**Transverse speed of sound and minimum direct gap for crystals that contain zinc**

Below are transverse speed of sound and minimum direct gap of 11 crystals that contain zinc. All values were calculated with PBE in GPAW 26.7.0.

| crystal | structure | transverse speed of sound (km/s) | minimum direct gap (eV) |
|---|---|---|---|
| ZnCd2Te2Se | P3m1 | 1.7 | 0.40 |
| MgZnSi2O6 | R3 | 4.6 | 4.45 |
| ZnCd2Se3 | I-4m2 | 1.9 | 0.62 |
| ZnCdSe2 | I-42d | 2.0 | 0.76 |
| Y4MgZnSe8 | F-43m | 2.1 | 0.70 |
| ZnS | wurtzite | 2.9 | 2.08 |
| BaZnAsF | P4/nmm | 2.0 | 0.27 |
| Zn2CdHgS4 | P-42m | 2.1 | 0.91 |
| Zn2CdSe3 | P3m1 | 2.0 | 0.71 |
| ZnCd2Se3 | P3m1 | 1.8 | 0.56 |
| Zn4S3O | P-43m | 2.8 | 1.05 |

Where the minimum direct gap is larger, the transverse speed of sound is usually higher too. An exception: ZnCd2Se3 (I-4m2) has a larger minimum direct gap than BaZnAsF (0.62 eV against 0.27 eV), while its transverse speed of sound is lower (1.9 km/s against 2.0 km/s).

ZnCdSe2 is also an exception. Its minimum direct gap is larger than that of Y4MgZnSe8 (0.76 eV against 0.70 eV), yet its transverse speed of sound is lower (2.0 km/s against 2.1 km/s). Among the 6 crystals that contain selenium, the mean transverse speed of sound is 1.9 km/s. Among the others it is 2.9 km/s. MgZnSi2O6 has the highest transverse speed of sound in the table, 4.6 km/s, and ZnCd2Te2Se the lowest, 1.7 km/s.